## Table of change in volume per atom, substitution energy, distance to the site's neighbours and density of states near the Fermi level for point defects in crystals that contain sulfur

I ran PBE calculations in VASP for 10 point defects in crystals that contain sulfur, and the table collects the resulting change in volume per atom, substitution energy, distance to the site's neighbours and density of states near the Fermi level.

```
crystal	crystal structure	defect	change in volume (%)	substitution energy (eV)	mean distance to neighbours (Å)	DOS within 0.4 eV of the Fermi level (states/eV per atom)
TaCuS2	P6_3mc	V-doped, cell of 32 atoms	-0.87	0.35	2.4390	0.1
Ga3SbS4	I4/mmm	Sn-doped, cell of 32 atoms	-0.21	-0.53	2.7682	0.4
Hf2S	P6_3/mmc	Zr-doped, cell of 24 atoms	0.30	-0.07	2.6363	0.4
In2Ni3S2	R-3m	Cd-doped, cell of 28 atoms	-0.05	0.14	2.8143	0.5
CuS2	Pa-3	Ni-doped, cell of 24 atoms	-1.11	-0.59	2.3542	0.5
ScS	R-3m	Se-doped, +3% biaxial strain in the (111) plane, cell of 32 atoms	0.68	0.51	2.7587	0.6
Ta5AuS	F-43m	Te-doped, cell of 28 atoms	3.15	3.04	2.7053	0.6
TeS3	Im-3m	I-doped, cell of 32 atoms	1.71	0.57	2.9713	0.6
AgOsS3	R3c	Ir-doped, cell of 30 atoms	0.19	-0.41	2.4251	0.7
NiS	NiAs type	Se-doped, cell of 36 atoms	0.88	0.15	2.4773	0.8
```

The highest substitution energy in the table belongs to Te-doped Ta5AuS (3.04 eV), and the lowest to Ni-doped CuS2 (-0.59 eV). The substitution energy and the change in volume per atom broadly move together here. A higher substitution energy usually means a larger change in volume per atom, though not in every case. V-doped TaCuS2 goes against this. Its substitution energy is higher than that of Zr-doped Hf2S (0.35 eV against -0.07 eV), yet its change in volume per atom is smaller (-0.87 % against 0.30 %).

The energies given are for neutral defects, taking the pure elements as the source and sink of atoms.